Calculations with r2SCAN in the unnamed plane-wave code give the maximum shift of a host atom, outward shift of the neighbours and density of states near the Fermi level of the 9 point defects in crystals that contain silicon shown in the table.

| crystal | crystal structure | defect | max. shift of a host atom (Å) | mean outward shift of neighbours (Å) | DOS within 0.4 eV of the Fermi level (states/eV per atom) |
|---|---|---|---|---|---|
| Ti2NbSi2 | P4/mbm | Nb-on-Ti antisite, cell of 30 atoms | 0.03 | 0.02 | 0.4 |
| TiNb2MoSi8 | C222 | Si vacancy (next to 1 Mo, 2 Nb, 9 Si and 2 Ti), cell of 23 atoms | 0.10 | -0.03 | 0.4 |
| WSiC2 | P3m1 | W vacancy (site 2 of 3), cell of 47 atoms | 0.16 | 0.11 | 0.3 |
| Nb2WSi3C6 | P3m1 | Si vacancy (site 1 of 3), cell of 47 atoms | 0.27 | 0.24 | 0.3 |
| TiNbSi4 | F222 | Ti vacancy, cell of 35 atoms | 0.14 | -0.04 | 0.3 |
| PdPt3Si4 | Pm | Pt vacancy (site 1 of 3), cell of 31 atoms | 0.24 | -0.11 | 0.2 |
| Si5Ge2SnC4 | P3m1 | Ge vacancy (3-fold site), cell of 47 atoms | 0.48 | -0.44 | 0.1 |
| Si4GeC | P3m1 | Si-on-Ge antisite, cell of 24 atoms | 0.04 | -0.03 | 0.1 |
| Si4Ge3C | P-43m | Ge-on-C antisite, cell of 64 atoms | 0.38 | 0.38 | 0.0 |

The table shows no clear relation between density of states near the Fermi level and outward shift of the neighbours. The Ge vacancy in Si5Ge2SnC4 has the smallest outward shift of the neighbours (-0.44 Å), and the Ge-on-C antisite in Si4Ge3C the largest (0.38 Å).